### Calculated estimated Vickers hardness, elastic constant C12, mean nearest-neighbour distance and Debye temperature of crystals of space group P3m1

For 8 crystals of space group P3m1, I calculated the estimated Vickers hardness, elastic constant C12, mean nearest-neighbour distance and Debye temperature with CHGNet 0.3.0, using the chgnet package. The values are collected below.

```
crystal  estimated Vickers hardness (GPa)  C12 (GPa)  mean nearest-neighbour distance (Å)  elastic Debye temperature (K)
GaInN2                                6.1        108                                 2.01                            352
Si2Ge                                 1.6         51                                 2.39                            220
Si2Sn                                 2.6         47                                 2.50                            244
Al2BAs3                               1.8         52                                 2.29                            216
Ga2BAs3                               2.4         66                                 2.28                            215
GaInAs2                               0.4         43                                 2.54                             78
InAlN2                                8.5        117                                 1.97                            461
InAlSb2                               0.4         27                                 2.75                             76
```

Crystals with a higher Debye temperature tend to have a higher estimated Vickers hardness as well, although the trend is not strict. An exception is Si2Ge: its Debye temperature (220 K) is higher than that of Ga2BAs3 (215 K), yet its estimated Vickers hardness (1.6 GPa) is lower than that of Ga2BAs3 (2.4 GPa).